Here we look at 9 films with (100) faces that contain nitrogen. Their surface energy, density of states near the Fermi level, work function and mean nearest-neighbour distance, given in the table, come from calculations with PBE carried out in VASP 6.6.1.

| crystal | crystal structure | film | surface energy (J/m²) | DOS within 0.2 eV of the Fermi level (states/eV per atom) | work function (eV) | mean nearest-neighbour distance (Å) |
|---|---|---|---|---|---|---|
| ZrHf5N6(100) | C2/m | 14.5 Å | 2.72 | 0.383 | 3.565 | 2.220 |
| Zr4Hf2C3N3(100) | C2/m | 9.8 Å | 3.11 | 0.427 | 3.192 | 2.199 |
| ZrTi5N6(100) | C2/m | 13.0 Å | 1.49 | 0.447 | 3.010 | 2.096 |
| Ti4NbN5(100) | I4/m | 6.8 Å | 1.74 | 0.500 | 2.990 | 2.003 |
| Hf4CN(100) | Cmmm | 11.4 Å | 2.36 | 0.677 | 3.578 | 2.235 |
| TaNbCN(100) | Imm2 | 4.5 Å | 2.77 | 0.750 | 4.017 | 2.106 |
| TiTaN(100) | Cmmm | 3.5 Å | 2.22 | 0.828 | 3.586 | 2.083 |
| Ti4CN(100) | Cmmm | 10.6 Å | 2.57 | 0.893 | 3.608 | 2.075 |
| VWN2(100) | Imm2 | 4.2 Å | 2.75 | 0.921 | 4.108 | 2.024 |

The density of states near the Fermi level is highest for VWN2(100), at 0.921 states/eV per atom, and lowest for ZrHf5N6(100), at 0.383 states/eV per atom. If we order the crystals by density of states near the Fermi level, the work function mostly increases along the list, so a higher density of states near the Fermi level tends to come with a larger work function. A case that runs against it is Ti4NbN5(100), whose density of states near the Fermi level of 0.500 states/eV per atom exceeds the 0.383 states/eV per atom of ZrHf5N6(100), while its work function of 2.990 eV is smaller than the value for ZrHf5N6(100), 3.565 eV. The 3 crystals that contain zirconium have a mean density of states near the Fermi level of 0.419 states/eV per atom, while the others average 0.762 states/eV per atom.